Calculated shear modulus and longitudinal speed of sound of crystals that contain titanium

We calculated the shear modulus and longitudinal speed of sound of 14 crystals that contain titanium with MACE-MPA-0, using MACE 0.3.16, and the results are collected in the following table.

```
crystal        structure  shear modulus (GPa)  longitudinal speed of sound (km/s)
Ti4CuPd           P4/mmm                19.57                                 4.6
TiAlAg              P3m1                25.94                                 4.7
CaTiTeO2          P4/mmm                29.13                                 5.1
SrTiO2               R3m                29.87                                 5.4
TiGe3N4O2             P1                37.92                                 5.0
Ti2MnAl2FeCu2      P-4m2                60.69                                 5.8
Zr2TiSiO8          I-4m2                71.30                                 8.1
CaTiSO2           P4/mmm                71.93                                 8.1
Ti12Al3InN4        Im-3m                83.55                                 7.3
Ba3HfTi2O9         P-3m1                98.87                                 6.6
Ti2GeSnO8           Cmm2                99.94                                 7.8
TiTa2Al9            Fmmm               106.30                                 7.1
ZrTiSiSnO8           P-1               106.35                                 8.2
TiTaCN            P4/mmm               177.49                                 7.3
```

The longitudinal speed of sound ranges from 4.6 km/s for Ti4CuPd to 8.2 km/s for ZrTiSiSnO8. Crystals with a higher longitudinal speed of sound tend to have a higher shear modulus as well. An exception is Zr2TiSiO8: its longitudinal speed of sound (8.1 km/s) is higher than that of TiTa2Al9 (7.1 km/s), yet its shear modulus (71.30 GPa) is lower than that of TiTa2Al9 (106.30 GPa).